The table lists the density, mean nearest-neighbour distance, effective electron mass and band gap of 7 crystals of space group C2/m that contain oxygen. All values were calculated with PBEsol in GPAW. These calculations do not tell whether each crystal can be made. Some of them are only hypothetical.

```json
[
  {"crystal": "Si2GePbO8", "density (g/cm³)": 6.6, "mean nearest-neighbour distance (Å)": 1.8393, "electron mass (mₑ)": 0.3, "band gap (eV)": 1.332},
  {"crystal": "Sr2HfSnO6", "density (g/cm³)": 7.0, "mean nearest-neighbour distance (Å)": 2.1474, "electron mass (mₑ)": 0.4, "band gap (eV)": 4.128},
  {"crystal": "Ba2TaBiO6", "density (g/cm³)": 8.1, "mean nearest-neighbour distance (Å)": 2.1670, "electron mass (mₑ)": 0.5, "band gap (eV)": 2.335},
  {"crystal": "Pb2OF5", "density (g/cm³)": 7.0, "mean nearest-neighbour distance (Å)": 2.1016, "electron mass (mₑ)": 0.5, "band gap (eV)": 0.955},
  {"crystal": "Ta2MnSnO8", "density (g/cm³)": 6.4, "mean nearest-neighbour distance (Å)": 1.8780, "electron mass (mₑ)": 0.7, "band gap (eV)": 0.835},
  {"crystal": "TaAlO4", "density (g/cm³)": 6.3, "mean nearest-neighbour distance (Å)": 1.8709, "electron mass (mₑ)": 1.2, "band gap (eV)": 4.045},
  {"crystal": "LaAgW2O8", "density (g/cm³)": 7.6, "mean nearest-neighbour distance (Å)": 1.9164, "electron mass (mₑ)": 1.4, "band gap (eV)": 2.767}
]
```

The density is highest for Ba2TaBiO6 and lowest for TaAlO4. The values are 8.1 g/cm³ and 6.3 g/cm³. Crystals with a higher density mostly have a larger mean nearest-neighbour distance as well. LaAgW2O8 and Sr2HfSnO6 break the tendency. With 7.6 g/cm³, the density of LaAgW2O8 is higher than the 7.0 g/cm³ of Sr2HfSnO6. Its mean nearest-neighbour distance, 1.9164 Å, is smaller than the 2.1474 Å of Sr2HfSnO6.